This entry lists 12 crystals that contain oxygen together with their mean nearest-neighbour distance, band gap and density, which I obtained from WC calculations in ABINIT 10.8.3.

```
crystal    structure  mean nearest-neighbour distance (Å)  band gap (eV)  density (g/cm³)
AlBiO3          P4mm                               1.9335          1.859              8.1
Ag2O           Pn-3m                               2.0413          0.000              7.3
ZnO        rock salt                               2.1327          0.862              7.0
Sr2ZrTiO6      Fm-3m                               2.1343          2.467              5.3
ZrO2        I4_1/amd                               2.0652          3.907              4.8
KSrCO3F        P-6m2                               1.8253          4.349              3.1
SiO2          P3_121                               1.6132          5.809              2.6
SiO2          P3_221                               1.6127          5.805              2.5
SiO2          P6_222                               1.6104          5.685              2.4
TiGeO4         F-43m                               1.7479          4.431              2.3
SiO2          C222_1                               1.6077          5.718              2.1
LiO         P4_2/mnm                               1.7089          3.170              2.0
```

In this set the band gap is smallest for Ag2O (0.000 eV) and largest for SiO2 (P3_121) (5.809 eV). Where the band gap is larger, the mean nearest-neighbour distance tends to be smaller, with some exceptions. Sr2ZrTiO6 does not fit this: its band gap is larger than that of Ag2O (2.467 eV against 0.000 eV), yet its mean nearest-neighbour distance is larger (2.1343 Å against 2.0413 Å). For the 4 entries that contain silicon, the mean band gap comes to 5.754 eV, compared with 2.631 eV for all others. WC usually gives band gaps below the measured values.